**Results for crystals of space group R-3m: minimum direct gap, effective hole mass and effective electron mass**

Listed below are 14 crystals of space group R-3m with their minimum direct gap, effective hole mass and effective electron mass. All values were calculated with PBEsol, using Quantum ESPRESSO 7.5.

| crystal | minimum direct gap (eV) | hole mass (mₑ) | electron mass (mₑ) |
|---|---|---|---|
| KScTe2 | 1.23 | 0.3 | 0.56 |
| RbYTe2 | 2.00 | 0.3 | 0.45 |
| Mg3ZnSe4 | 1.23 | 0.6 | 0.26 |
| AuIrS2 | 1.34 | 0.6 | 0.37 |
| YSc2GaN4 | 1.37 | 0.6 | 0.30 |
| SrCaI2F2 | 3.58 | 0.6 | 0.77 |
| Zr2Hf3O10 | 3.69 | 0.7 | 0.97 |
| SrCN2 | 4.20 | 0.9 | 0.58 |
| Mg3ZnS4 | 2.07 | 0.9 | 0.33 |
| LiYS2 | 2.80 | 0.9 | 0.43 |
| Li9P2N | 1.40 | 0.9 | 0.37 |
| Mg2GaIn3O8 | 1.97 | 1.3 | 0.26 |
| LiAlO2 | 6.47 | 1.7 | 0.52 |
| KN3 | 4.55 | 2.2 | 1.09 |

Taking the 3 crystals that contain oxygen, the minimum direct gap averages 4.04 eV, against 2.34 eV for the remainder. A larger minimum direct gap tends to go with a larger effective electron mass, though not in every case. Not every pair follows the tendency. Mg3ZnS4 has a larger minimum direct gap than KScTe2 (2.07 eV and 1.23 eV), but its effective electron mass is smaller (0.33 mₑ and 0.56 mₑ).